# Single layers: ionisation energy and band gap

The table below lists ionisation energy and band gap for 8 single layers, calculated with PBEsol in CP2K 2026.2. The structures used were those relaxed previously with PBE, a separate method.

| crystal | ionisation energy (eV) | band gap (eV) |
|---|---|---|
| ZrSnF6 | 6.995 | 5.0 |
| P2SeS2 | 5.976 | 2.1 |
| As2SeS2 | 5.740 | 1.9 |
| WS2 | 5.761 | 1.8 |
| PtS2 | 6.296 | 1.7 |
| Sb2SeS2 | 5.544 | 1.7 |
| Bi2SeS2 | 5.221 | 1.2 |
| Zr2TeSe3 | 5.737 | 0.2 |

In general, the ionisation energy is higher where the band gap is larger. Compared with PtS2, As2SeS2 has a larger band gap, 1.9 eV against 1.7 eV. Its ionisation energy, however, is lower: 5.740 eV against 6.296 eV. Of the crystals listed, 5 contain selenium. Their mean ionisation energy is 5.644 eV, while that of the others is 6.351 eV. Among these crystals the ionisation energy is highest for ZrSnF6 (6.995 eV) and lowest for Bi2SeS2 (5.221 eV).